This section treats 10 point defects in crystals that contain aluminium. The table gives their change in volume per atom and distance to the site's neighbours, each computed with MACE-MPA-0 in MACE.

| crystal | crystal structure | defect | change in volume (%) | mean distance to neighbours (Å) |
|---|---|---|---|---|
| ScAlBi2O6 | R3 | 25% Cd | -3.4 | 2.394 |
| Al2GaInSb4 | Cm | Mg-doped, cell of 32 atoms | -0.2 | 2.795 |
| AlGaIn2Sb3As | Cm | Hg-doped, cell of 32 atoms | -0.1 | 2.774 |
| ScAl2In3N6 | P31m | Hg-doped, cell of 36 atoms | 0.7 | 2.278 |
| AlGa2InSb4 | Pmm2 | Sn-doped, −1.6% biaxial strain in the (001) plane, cell of 32 atoms | 1.0 | 2.839 |
| AlGaInP3 | P3m1 | Pb-doped, cell of 24 atoms | 1.2 | 2.658 |
| AlGa7As8 | Pm | Te-doped, cell of 32 atoms | 1.2 | 2.715 |
| Al2CoNi | P4/mmm | 12.5% Pt | 1.7 | 2.559 |
| AlNi | CsCl type | In-doped, cell of 32 atoms | 3.4 | 2.687 |
| Al2O3 | R-3 | Cl-doped, cell of 40 atoms | 3.8 | 2.343 |

We find no clear connection between the change in volume per atom and the distance to the site's neighbours of these crystals. The distance to the site's neighbours spans a range from 2.278 Å for Hg-doped ScAl2In3N6 to 2.839 Å for Sn-doped AlGa2InSb4.